Crystals of space group Fm-3m and their band gaps

Here you find calculated band gaps for 15 crystals of space group Fm-3m. The method is LDA, and the program is GPAW 26.7.0. Structure relaxation was a separate step. It used another method, r2SCAN. Note the difference: the mean atomic mass is not computed. It is fixed by the formula.

```
crystal     mean atomic mass (u)  band gap (eV)
Ca2ZrTiO6                  31.52          2.403
Rb2CuSbCl6                 56.89          0.574
Cs2SnBr6                   95.99          1.226
Ba2YNbO6                   55.25          2.792
Cs2SnCl6                   66.36          2.481
CdAu3                     175.83          0.000
Ba2CoMoO6                  52.55          0.000
Cs2TeI6                   128.31          1.201
ZrCoF6                     33.02          0.000
ZrNbPb2O6                  69.45          0.000
Ba2ZrSnO6                  58.06          3.978
Cs2AgBiCl6                 79.54          1.562
Ba2NbFeO6                  51.94          0.000
Rb2KAsF6                   39.89          4.329
K2TaBr6                    82.06          0.000
```

The mean band gap is 2.562 eV for the 3 crystals that contain tin. It is 1.072 eV for the remaining crystals. We find no clear link between band gap and mean atomic mass in this data.